### Computed values of minimum direct gap, effective hole mass and effective electron mass in crystals that contain fluorine

Each row of the table is one of 15 crystals that contain fluorine. The columns hold minimum direct gap, effective hole mass and effective electron mass. These were obtained from calculations with PBEsol in GPAW 26.7.0.

| crystal | structure | minimum direct gap (eV) | hole mass (mₑ) | electron mass (mₑ) |
|---|---|---|---|---|
| Au4PF | P-43m | 0.4 | 0.2 | 0.13 |
| SrCdBiF | P4/nmm | 0.4 | 0.3 | 0.07 |
| Sc2In2P3F3 | C2 | 0.4 | 1.2 | 0.21 |
| MgZnH2F2 | Cmmm | 0.8 | 0.7 | 0.43 |
| Na2YTe2F | Cmmm | 1.2 | 0.6 | 0.33 |
| Pb2OF5 | C2/m | 1.6 | 1.4 | 0.48 |
| Sn2IF3 | Cmcm | 2.4 | 0.6 | 0.38 |
| KPbF3 | cubic perovskite | 2.8 | 0.3 | 0.77 |
| Cs2AgBiF6 | Fm-3m | 3.3 | 0.8 | 0.69 |
| PbF2 | Pnma | 4.4 | 1.6 | 0.87 |
| Tl2SiF6 | Fm-3m | 4.7 | 1.1 | 0.52 |
| KGaF4 | I-4m2 | 4.9 | 3.7 | 0.68 |
| CsHfTlF6 | P3m1 | 5.9 | 2.6 | 0.96 |
| Ba2SiGeF12 | C2/m | 6.0 | 3.5 | 0.90 |
| CsMgF3 | cubic perovskite | 6.9 | 1.2 | 0.43 |

Crystals with a larger effective electron mass mostly have a larger minimum direct gap as well. Compare KPbF3 with CsMgF3. The effective electron mass is 0.77 mₑ for KPbF3 and 0.43 mₑ for CsMgF3, so it is larger for KPbF3. The minimum direct gap is 2.8 eV for KPbF3 and 6.9 eV for CsMgF3, which is smaller for KPbF3. Averaged over the 3 crystals that contain caesium, the minimum direct gap is 5.4 eV. Averaged over the others, it is 2.5 eV.